For this report, the distance to the site's neighbours, substitution energy and change in volume per atom of 13 point defects in crystals that contain silicon were calculated with PET-MAD-S 1.6 using UPET 0.3.1, and the results are collected in the following table.

```
crystal     crystal structure                      defect  mean distance to neighbours (Å)  substitution energy (eV)  change in volume (%)
Si4GeC3                  Pmm2  Ga-doped, cell of 32 atoms                            2.034                     -0.39                   0.4
Si5SnC6                  P3m1   P-doped, cell of 36 atoms                            2.188                      0.68                   2.8
Zn2Si2As3P                 C2  Ge-doped, cell of 32 atoms                            2.371                      1.41                   1.1
Si4Ge5Sn                 Imm2  As-doped, cell of 30 atoms                            2.461                      0.31                   0.2
SiGe2Sn                   R3m  Ga-doped, cell of 28 atoms                            2.498                     -0.51                   0.2
Si2GeSn                  P3m1  As-doped, cell of 32 atoms                            2.584                     -0.15                   0.1
CoPtSi2                Pmn2_1  Ag-doped, cell of 32 atoms                            2.613                      2.67                   0.6
SiGe                     P3m1  Bi-doped, cell of 32 atoms                            2.630                      1.50                   2.3
W2Si3Ge                  P2/m  Zn-doped, cell of 24 atoms                            2.642                      0.11                  -0.4
Co4SiGe3                   R3  Sb-doped, cell of 32 atoms                            2.695                      2.16                   3.1
MoSi2                  P6_222  Sn-doped, cell of 27 atoms                            2.746                      6.48                   4.1
ZrSiS                  P4/nmm  Cl-doped, cell of 24 atoms                            2.776                      0.50                   0.6
Li2CdSiGe2                R3m  Pb-doped, cell of 24 atoms                            3.098                      2.21                   6.2
```

There is a tendency in the table for a higher substitution energy to go together with a larger change in volume per atom, even if not every crystal fits it. An example that breaks the trend is Ag-doped CoPtSi2, whose substitution energy of 2.67 eV is higher than the 0.68 eV of P-doped Si5SnC6, but whose change in volume per atom of 0.6 % is smaller than the 2.8 % of P-doped Si5SnC6.